## Crystals that contain bromine and their band gaps

Calculations with LDA (VWN) in FLEUR provided the band gaps for the 11 crystals that contain bromine in the following table. With PBE+D3(BJ), the crystal structures had been relaxed prior to the calculations reported here. No calculation is needed for the mean atomic mass, which is determined by the formula.

\begin{tabular}{lrr}
\hline
crystal & band gap (eV) & mean atomic mass (u) \\
\hline
TiPBr (P3m1) & 1.1 & 52.91 \\
LiScBr4 (Cmmm) & 1.9 & 61.92 \\
LiInBr4 (Cmmm) & 1.3 & 73.56 \\
InAuBr4 (C2/m) & 0.3 & 105.23 \\
NbPBr (P3m1) & 0.0 & 67.93 \\
TiPBr (Pmmn) & 0.0 & 52.91 \\
CaBr2 (Pnnm) & 4.3 & 66.63 \\
CdBrCl (Cm) & 2.6 & 75.92 \\
Ti2BrN2F (Pmm2) & 0.5 & 37.11 \\
LaZrBr2 (R3m) & 0.0 & 97.49 \\
Mg2AsBr (R3m) & 0.0 & 50.86 \\
\hline
\end{tabular}

With almost equal mean atomic mass, 67.93 u for NbPBr and 66.63 u for CaBr2, the two differ clearly in band gap: 0.0 eV against 4.3 eV. The mean atomic mass and the band gap show no clear relation in this table.